## Crystals that contain copper: densities of states near the Fermi level

The table lists the densities of states near the Fermi level of 14 crystals that contain copper, calculated with PBE in PySCF. Structure relaxation was done separately, with PBEsol, before these runs. Unlike the other columns, the mean atomic mass is fixed by the formula alone.

\begin{tabular}{lrrr}
\hline
crystal & structure & DOS within 0.2 eV of the Fermi level (states/eV per atom) & mean atomic mass (u) \\
\hline
ZnCu & CsCl type & 0.240 & 64 \\
InCu2Au & P3m1 & 0.257 & 110 \\
Cu3Au3Sn2 & P-6m2 & 0.263 & 127 \\
Cu3Sn & Pmmn & 0.266 & 77 \\
LaCu2Ge2 & I4/mmm & 0.268 & 82 \\
AlCuAg & P3m1 & 0.297 & 66 \\
Al4Cu & I4/m & 0.352 & 34 \\
Cu4Te3Se & P-6m2 & 0.418 & 89 \\
CuSn3 & P4/mmm & 0.423 & 105 \\
AlCuRh & half-Heusler & 0.454 & 64 \\
CuSbSe2 & P3m1 & 0.492 & 86 \\
CuBi2 & I4/mcm & 0.505 & 161 \\
Al2CoCu & Heusler & 0.520 & 44 \\
CuIr & WC type & 1.199 & 128 \\
\hline
\end{tabular}

Sorting the rows by density of states near the Fermi level leaves the mean atomic mass without any recognisable pattern. The density of states near the Fermi level is highest for CuIr, at 1.199 states/eV per atom, and lowest for ZnCu, at 0.240 states/eV per atom.